The following table gathers 14 films with (001) faces. For each of them, the minimum direct gap and surface energy were obtained by calculation with r2SCAN in the unnamed code.

| crystal | crystal structure | film | minimum direct gap (eV) | surface energy (J/m²) |
|---|---|---|---|---|
| Li9Bi2Sb(001) | Immm | 7.0 Å | 0.9 | 0.58 |
| LaBiO4(001) | C2/c | 6.2 Å | 1.3 | 1.04 |
| ZnSb(001) | Pbca | 4.0 Å | 1.4 | 0.43 |
| PbS(001) | rock salt | 11.8 Å | 1.8 | 0.17 |
| InCl(001) | Cmcm | 11.3 Å | 2.1 | 0.15 |
| Sr5TeSe4(001) | I4/m | 9.4 Å | 2.7 | 0.38 |
| ScVO4(001) | I4_1/a | 10.6 Å | 2.8 | 0.70 |
| GeO2(001) | P4_12_12 | 14.4 Å | 2.8 | 1.68 |
| NbGaO4(001) | P2/c | 4.9 Å | 3.1 | 1.24 |
| NaIO4(001) | I4_1/a | 5.7 Å | 3.1 | 0.25 |
| SiO2(001) | rutile | 16.2 Å | 3.4 | 2.90 |
| LaYO3(001) | C2/m | 17.2 Å | 4.1 | 0.84 |
| LiBr(001) | rock salt | 8.3 Å | 5.8 | 0.16 |
| NaMgF3(001) | Pnma | 8.0 Å | 6.7 | 0.78 |

The largest minimum direct gap in the table belongs to NaMgF3(001) (6.7 eV), the smallest to Li9Bi2Sb(001) (0.9 eV). One looks in vain here for a clear link between the surface energy and the minimum direct gap.